## Calculated outward shift of the neighbours, maximum shift of a host atom and defect formation energy of silicon vacancies in crystals that contain germanium

Calculated values of the outward shift of the neighbours, maximum shift of a host atom and defect formation energy are reported here for 8 silicon vacancies in crystals that contain germanium. All calculations used PBEsol as implemented in GPAW.

| crystal | crystal structure | defect | mean outward shift of neighbours (Å) | max. shift of a host atom (Å) | defect formation energy (eV) |
|---|---|---|---|---|---|
| Si5Ge7 | R3 | Si vacancy (site 5 of 5), cell of 23 atoms | -0.337 | 0.51 | 2.48 |
| Si15Ge | Amm2 | Si vacancy (site 7 of 8), cell of 31 atoms | -0.222 | 0.27 | 3.28 |
| Si3Ge | Cm | Si vacancy (site 7 of 9), cell of 23 atoms | -0.143 | 0.34 | 2.41 |
| SiGe | Pmma | Si vacancy, +3% biaxial strain in the (010) plane, cell of 31 atoms | -0.093 | 0.33 | 3.20 |
| SiGeN2O | Cm | Si vacancy, cell of 29 atoms | 0.091 | 0.28 | 12.95 |
| Si3Ge3N8 | R-3m | Si vacancy, cell of 27 atoms | 0.160 | 0.27 | 9.80 |
| Si4GeC | P3m1 | Si vacancy (site 3 of 4), cell of 23 atoms | 0.209 | 0.44 | 2.54 |
| Si4Ge3C | Amm2 | Si vacancy (next to 2 C), cell of 31 atoms | 0.626 | 0.63 | 0.77 |

In terms of outward shift of the neighbours, the Si vacancy in Si4Ge3C (0.626 Å) and the Si vacancy in Si5Ge7 (-0.337 Å) mark the two ends of the range. No clear relation between outward shift of the neighbours and maximum shift of a host atom is evident in this table. Defect energies are stated for neutral defects, with atoms exchanged with the pure elements.